For 12 sheets that contain selenium, the electron affinity, ionisation energy and band gap were computed with HSE06@PBE in GPAW. The table shows them. Before these calculations, the structures were relaxed with PBEsol, a different method.

```
crystal       electron affinity (eV)  ionisation energy (eV)  band gap (eV)
GeSnSe2                        3.101                    4.57            1.5
Pb4SeS3                        2.622                    4.72            2.1
Sb2TeSe2                       4.071                    5.21            1.1
W3MoSe8                        3.199                    5.27            2.1
MgBi2Se4                       4.040                    5.38            1.3
Bi2Sb2TeSe5                    4.720                    5.81            1.1
Bi6Sb2Se11S                    4.769                    6.00            1.2
Na2SnH6Se6                     3.188                    6.06            2.9
ZrPtSn2Se4S4                   5.217                    6.29            1.1
SnSe2                          5.018                    6.41            1.4
Hf3Se5S                        5.174                    6.88            1.7
HfSn3Se2S6                     5.550                    6.93            1.4
```

HfSn3Se2S6 has the highest ionisation energy in the table (6.93 eV). The lowest ionisation energy belongs to GeSnSe2 (4.57 eV). In most cases, the crystal with the larger electron affinity also has the higher ionisation energy. Not every pair follows the tendency. Sb2TeSe2 has a larger electron affinity than Na2SnH6Se6 (4.071 eV against 3.188 eV), yet its ionisation energy of 5.21 eV is lower than the 6.06 eV of Na2SnH6Se6.